## Crystals of space group Pm: effective hole mass, mean nearest-neighbour distance and density

For 20 crystals of space group Pm, effective hole mass, mean nearest-neighbour distance and density were computed with rev-vdW-DF2, using VASP, and are collected below. The mean atomic mass is not a calculated result but follows directly from the formula.

```
crystal,mean atomic mass (u),hole mass (mₑ),mean nearest-neighbour distance (Å),density (g/cm³)
W2Mo2Te6SeS,120,2.636,2.61,8.27
Sn4TeSe3,105,0.289,2.81,6.09
BaPb3O4,103,0.926,2.29,8.75
W4TeSe3S4,102,0.868,2.48,8.56
W4Se5S3,102,0.815,2.47,8.66
Ge3SnTe2Se2,94,0.433,2.71,5.82
Ge2Sn2Te2SeS,94,0.363,2.71,5.70
Mo4Te3Se4S,93,1.428,2.56,7.01
WMo3Te4S4,93,1.288,2.52,7.05
Mo4Te4SeS3,89,1.630,2.53,6.71
GeSnSe2,87,0.332,2.67,5.68
W3MoSe3S5,87,0.819,2.44,7.60
ZrPtSe2S2,85,0.715,2.48,6.46
WMoTeS3,84,0.965,2.46,6.97
WMoSe2S2,84,0.836,2.46,7.25
Ge3SnTeSe2S,82,0.379,2.59,5.39
Ge3SnSe3S,76,0.311,2.56,5.27
Ge8TeSe5S2,73,0.409,2.55,5.14
Mo4Se5S3,73,0.942,2.46,6.19
Mg2CdSnO4,43,0.554,2.10,5.52
```

At the top of the range sits W2Mo2Te6SeS, with an effective hole mass of 2.636 mₑ. Sn4TeSe3 is at the bottom with 0.289 mₑ. Crystals with a larger effective hole mass tend to have a higher density as well, though not in every case. Compared with W4Se5S3, Mo4Te4SeS3 has a larger effective hole mass, 1.630 mₑ against 0.815 mₑ, and nevertheless a lower density, 6.71 g/cm³ against 8.66 g/cm³.